The values in the table are computed ones: the formation energies of 10 crystals of space group Cm, from PBEsol runs in VASP. The mean atomic mass is not a calculated property here. It is taken straight from the composition given by the formula.

| crystal | mean atomic mass (u) | formation energy (eV/atom) |
|---|---|---|
| TaNbSb2As2 | 111.2 | -0.3754 |
| Ge2BiSb3Se8 | 96.5 | -0.1991 |
| Mg2Cd6Te3Se4S | 90.9 | -0.6150 |
| Ge2Sn3C | 85.6 | 0.4383 |
| AlGa6SbAs6 | 72.6 | -0.2801 |
| HfCdO3 | 67.8 | -2.5257 |
| ZrSi5Ge5C | 50.6 | 0.0629 |
| Nb4C4N | 48.2 | -0.3161 |
| Y3Sc2InN6 | 46.3 | -1.5719 |
| Si11Ge2SnC2 | 37.3 | 0.2716 |

In this table the formation energy and the mean atomic mass show no clear relation to each other. Sorted from the highest formation energy to the lowest formation energy, the list starts with Ge2Sn3C at 0.4383 eV/atom and ends with HfCdO3 at -2.5257 eV/atom.